This table covers 9 crystals of space group P4/nmm that contain phosphorus. The formation energy, density of states near the Fermi level and lattice parameter a shown for each were computed with r2SCAN, and the runs were done in VASP 6.6.1.

| crystal | formation energy (eV/atom) | DOS within 0.2 eV of the Fermi level (states/eV per atom) | a (Å) |
|---|---|---|---|
| MgSnP | -0.301 | 0.161 | 3.912 |
| SrSnP | -0.871 | 0.263 | 4.381 |
| CaFePF | -2.047 | 0.435 | 3.778 |
| LiSnP | -0.104 | 0.426 | 3.827 |
| SrAlP | -0.754 | 0.192 | 4.291 |
| ZrNiP2 | -1.030 | 0.388 | 3.595 |
| MgAuP | -0.263 | 0.069 | 4.070 |
| ThP2 | -1.170 | 0.379 | 3.974 |
| LiFeP | -0.562 | 0.483 | 3.672 |

In this table, LiFeP has the highest density of states near the Fermi level, at 0.483 states/eV per atom, and MgAuP the lowest, at 0.069 states/eV per atom. As a rule, the lattice parameter a is smaller where the density of states near the Fermi level is higher, with some exceptions. Compare SrSnP and MgSnP. The density of states near the Fermi level is higher for SrSnP (0.263 states/eV per atom against 0.161 states/eV per atom), but the lattice parameter a of SrSnP is larger (4.381 Å against 3.912 Å), contrary to the trend.